## Table of calculated elastic constant C33 and elastic constant C13 for crystals that contain sodium

Listed below are 11 crystals that contain sodium together with their elastic constant C33 and elastic constant C13. Each value is the result of a MACE-MPA-0 calculation performed in MACE.

| crystal | C33 (GPa) | C13 (GPa) |
|---|---|---|
| NaAuBrCl (R3m) | 21 | 11 |
| NaAgS (I4/mmm) | 49 | 13 |
| NaLiFe2Sb2 (P4mm) | 49 | 29 |
| NaCu3SO (R3m) | 62 | 43 |
| NaLi7O4 (R-3m) | 85 | 17 |
| Na4RhO4 (I4/m) | 96 | 30 |
| NaAs (P4/mmm) | 111 | 15 |
| Na2TaNbO6 (P4mm) | 143 | 85 |
| NaZr2BiO6 (R3) | 170 | 61 |
| NaLiFe4O6 (P-3m1) | 188 | 77 |
| NaNb2FeO6 (P4/mmm) | 363 | 88 |

Of the crystals in the table, NaNb2FeO6 has the highest elastic constant C13 at 88 GPa, and NaAuBrCl the lowest at 11 GPa. A higher elastic constant C33 mostly goes together with a higher elastic constant C13 in this table.

One departure from the trend concerns NaAs and NaCu3SO. With an elastic constant C33 of 111 GPa, NaAs lies above NaCu3SO at 62 GPa, but its elastic constant C13, 15 GPa, is lower than that of NaCu3SO, 43 GPa. Among the crystals in the table, 7 contain oxygen. Their mean elastic constant C13 is 57 GPa, while that of the rest is 17 GPa.